What follows is a table of 8 point defects in crystals that contain copper. For each, the change in volume per atom and maximum gap near the Fermi level come from calculations with PBE, carried out in VASP.

```json
[
  {"crystal": "SrCu2O2", "crystal structure": "I4_1/amd", "defect": "Ba-doped, cell of 30 atoms", "change in volume (%)": 1.9, "max. gap near the Fermi level (eV)": 1.81},
  {"crystal": "NbCu3Se4", "crystal structure": "P-43m", "defect": "Te-doped, cell of 32 atoms", "change in volume (%)": 0.9, "max. gap near the Fermi level (eV)": 1.30},
  {"crystal": "Cu5AgI6", "crystal structure": "Pm", "defect": "16.7% Te", "change in volume (%)": -1.3, "max. gap near the Fermi level (eV)": 0.90},
  {"crystal": "CuBr", "crystal structure": "zinc blende", "defect": "I-doped, cell of 32 atoms", "change in volume (%)": 1.2, "max. gap near the Fermi level (eV)": 0.48},
  {"crystal": "Cu5Ag3O4", "crystal structure": "P2/m", "defect": "Na-doped, cell of 24 atoms", "change in volume (%)": 0.4, "max. gap near the Fermi level (eV)": 0.45},
  {"crystal": "AlInCu2O4", "crystal structure": "R-3m", "defect": "Hg-doped, cell of 32 atoms", "change in volume (%)": 0.9, "max. gap near the Fermi level (eV)": 0.41},
  {"crystal": "CuAg3Cl4", "crystal structure": "P-43m", "defect": "Mg-doped, cell of 32 atoms", "change in volume (%)": 2.2, "max. gap near the Fermi level (eV)": 0.41},
  {"crystal": "CuInS2", "crystal structure": "I-42d", "defect": "Sc-doped, cell of 32 atoms", "change in volume (%)": -0.4, "max. gap near the Fermi level (eV)": 0.23}
]
```

Among these crystals, no consistent link between the maximum gap near the Fermi level and the change in volume per atom stands out.